We calculate maximum atomic spin moment and maximum gap near the Fermi level for 6 point defects in crystals that contain magnesium with BEEF-vdW, running VASP, and list the results below. We take structures that were relaxed beforehand with r2SCAN, not with the method of these calculations.

| crystal | crystal structure | defect | max. spin moment of an atom (μB) | max. gap near the Fermi level (eV) |
|---|---|---|---|---|
| MgO | rock salt | Hf-doped, cell of 54 atoms | 1.16 | 4.78 |
| MgSiO3 | Cmcm | B-doped, cell of 60 atoms | 0.42 | 4.66 |
| Mg2BiAsO6 | Cmcm | 4.17% P | 0.32 | 1.65 |
| MgInAg2F7 | Imma | Hg-doped, cell of 44 atoms | 0.32 | 1.67 |
| Mg2PN3 | Cmc2_1 | In-doped, cell of 48 atoms | 0.25 | 2.27 |
| Mg3BN3 | P4/mmm | B interstitial, cell of 57 atoms | 0.07 | 0.59 |

Among these crystals, Hf-doped MgO shows the largest maximum gap near the Fermi level (4.78 eV), while the B interstitial in Mg3BN3 shows the smallest (0.59 eV). The table shows the maximum gap near the Fermi level mostly following the maximum atomic spin moment: larger maximum atomic spin moment, larger maximum gap near the Fermi level. Not every pair follows the pattern. For Mg2BiAsO6 with 4.17% P and In-doped Mg2PN3, the maximum atomic spin moments are 0.32 μB and 0.25 μB, so Mg2BiAsO6 with 4.17% P has the larger maximum atomic spin moment, yet the maximum gaps near the Fermi level are 1.65 eV and 2.27 eV, and the maximum gap near the Fermi level of Mg2BiAsO6 with 4.17% P is the smaller one. Among these crystals, 3 contain oxygen. Their maximum gap near the Fermi level averages 3.70 eV, while the rest average 1.51 eV.